### Computed density of states near the Fermi level, mean nearest-neighbour distance and formation energy for crystals that contain antimony

The table below lists the density of states near the Fermi level, mean nearest-neighbour distance and formation energy of 16 crystals that contain antimony. All values were calculated with PBE+D3 in CP2K.

```
crystal,DOS within 0.2 eV of the Fermi level (states/eV per atom),mean nearest-neighbour distance (Å),formation energy (eV/atom)
La5SbN4 (C2/m),0.170,2.579,-1.2409
In2Ag4SnSb (Pmm2),0.389,2.924,0.0473
Ga2InSbP2 (P3m1),0.143,2.495,-0.1978
Ga3SbAsP (P3m1),0.034,2.465,-0.2787
Zn4SbBr2N (I-4m2),0.279,2.391,-0.0651
Ga4SbAs5 (Cm),0.111,2.503,-0.2066
GeSn2Sb (Cm),0.478,2.862,0.0762
Ga2InSbN2 (P3m1),0.232,2.143,-0.2364
InB3Sb2P2 (Pm),0.302,2.072,0.1512
GaBSbP3 (P3m1),0.289,2.209,0.0871
In2AuSb3 (Imm2),0.443,2.738,0.0427
AlGaSbN (R3m),0.303,2.125,0.0136
MgSnSb2 (Ima2),0.461,2.987,-0.0752
Bi4Sb (I4/mmm),0.621,3.356,0.1816
In2SbN (R3m),0.358,2.372,0.2721
Lu2BiSb (R-3m),0.151,3.052,-0.9335
```

On the whole, the formation energy increased with the density of states near the Fermi level, so that crystals with a higher density of states near the Fermi level mostly had a higher formation energy. A comparison of MgSnSb2 and GaBSbP3 gave a contrary result: MgSnSb2 had a higher density of states near the Fermi level (0.461 states/eV per atom, against 0.289 states/eV per atom for GaBSbP3), but its formation energy was lower (−0.0752 eV/atom, against 0.0871 eV/atom). The highest formation energy in the table was found for In2SbN (0.2721 eV/atom), the lowest for La5SbN4 (−1.2409 eV/atom).